This data set lists the defect formation energy, maximum shift of a host atom and outward shift of the neighbours of 8 point defects in crystals that contain nitrogen, all calculated with PBEsol in VASP 6.6.1.

\begin{tabular}{lrrrrr}
\hline
crystal & crystal structure & defect & defect formation energy (eV) & max. shift of a host atom (Å) & mean outward shift of neighbours (Å) \\
\hline
La3Al3N2O6 & Cm & La vacancy (next to 1 N and 3 O), cell of 27 atoms & 10.177 & 0.296 & 0.2 \\
Ge2SiN4 & P2\_1/m & Ge vacancy (site 1 of 2), cell of 27 atoms & 9.440 & 0.191 & 0.1 \\
GaAl3N4 & Pm-3m & N vacancy (next to 6 Al), cell of 31 atoms & 5.864 & 0.029 & 0.0 \\
ZrWN2 & P-6m2 & Zr vacancy, cell of 31 atoms & 2.938 & 0.164 & -0.1 \\
Sc3InN4 & R-3m & N vacancy (next to 3 In and 3 Sc), cell of 31 atoms & 2.044 & 0.085 & 0.0 \\
Ba2N & R-3m & Ba vacancy, cell of 35 atoms & 0.951 & 0.433 & 0.4 \\
Zr2Hf3N5 & Immm & Zr-on-Hf antisite (site 2 of 2), cell of 30 atoms & -0.026 & 0.037 & 0.0 \\
ZrHfTiN3 & P3m1 & Hf-on-Ti antisite, cell of 24 atoms & -0.128 & 0.034 & 0.0 \\
\hline
\end{tabular}

There is a tendency, with some exceptions, for the maximum shift of a host atom to be larger in crystals where the outward shift of the neighbours is larger. Compare the N vacancy in GaAl3N4 with the Zr vacancy in ZrWN2. Although the N vacancy in GaAl3N4 has the larger outward shift of the neighbours (0.0 Å, against −0.1 Å for the Zr vacancy in ZrWN2), its maximum shift of a host atom of 0.029 Å is smaller than the 0.164 Å of the Zr vacancy in ZrWN2.

The mean outward shift of the neighbours is 0.0 Å for the 3 crystals that contain zirconium and 0.1 Å for all the others. Of all crystals in the table, the Ba vacancy in Ba2N has the largest outward shift of the neighbours (0.4 Å) and the Zr vacancy in ZrWN2 the smallest (−0.1 Å). The defects are neutral, and their energies are for atoms exchanged with the pure elements.